This table lists longitudinal speed of sound, elastic constant C13 and shear modulus for 12 crystals that contain gallium. All values were calculated with AM05 in SIESTA.

```
crystal     structure  longitudinal speed of sound (km/s)  C13 (GPa)  shear modulus (GPa)
GaAlSb2           R3m                                 4.4       25.6                31.30
GaAs         wurtzite                                 4.9       27.2                42.14
AlGaIn2Sb4      P-42m                                 3.7       27.9                24.06
Ga2CdS4           I-4                                 4.1       31.2                22.22
Mg2GaAgTe4      I-42m                                 3.4       32.8                13.25
GaAlAs2           R3m                                 5.3       33.9                41.93
Ga2SbP          P-4m2                                 4.8       42.0                39.03
AlGaIn2As4      P-42m                                 4.6       45.5                33.39
Ga2CdO4           I-4                                 4.4       61.6                24.57
Sc2GaInO6         R-3                                 6.7       71.4                65.40
ScGaN2           R-3m                                 8.0       99.1               112.70
GaCuO2           R-3m                                 6.2      105.8                59.76
```

The longitudinal speed of sound ranges from 3.4 km/s for Mg2GaAgTe4 to 8.0 km/s for ScGaN2. Where the longitudinal speed of sound is higher, the shear modulus is usually higher too. Ga2CdS4 and AlGaIn2Sb4 run against this tendency. The longitudinal speed of sound of Ga2CdS4 is higher, at 4.1 km/s against 3.7 km/s. Yet its shear modulus is lower, at 22.22 GPa against 24.06 GPa.